This table lists the minimum direct gaps of 18 crystals that contain oxygen, which I calculated with G0W0@LDA in ABINIT. All structures come from an earlier relaxation with PBE, and I used them as they were. Note on the mean atomic mass: it is derived from the formula, not from the calculations.

| crystal | minimum direct gap (eV) | mean atomic mass (u) |
|---|---|---|
| SrSnO3 (cubic perovskite) | 3.416 | 50.9 |
| TaAlO4 (Cmmm) | 3.680 | 45.3 |
| KNbO3 (R3m) | 4.991 | 36.0 |
| HfGeO4 (Cmmm) | 3.335 | 52.5 |
| HfSnO4 (Cmmm) | 3.991 | 60.2 |
| HfO2 (rutile) | 5.857 | 70.2 |
| SrHfO3 (cubic perovskite) | 6.089 | 62.8 |
| KNO3 (R3m) | 7.166 | 20.2 |
| HfO2 (P4_2/nmc) | 6.524 | 70.2 |
| ScNbO4 (P-4m2) | 3.311 | 33.6 |
| TlAu3O2 (P-3m1) | 1.864 | 137.9 |
| BaSrO2 (P4/mmm) | 4.065 | 64.2 |
| HfSnO4 (F-43m) | 6.313 | 60.2 |
| YTaO4 (P-4m2) | 4.277 | 55.6 |
| CaSiO3 (cubic perovskite) | 6.811 | 23.2 |
| HfSnO4 (P-4m2) | 3.213 | 60.2 |
| ZnO (zinc blende) | 1.985 | 40.7 |
| NbAlO4 (P-4m2) | 3.632 | 30.6 |

The minimum direct gap is largest for KNO3, at 7.166 eV, and smallest for TlAu3O2, at 1.864 eV. Knowing the mean atomic mass of a crystal in this table tells little about its minimum direct gap.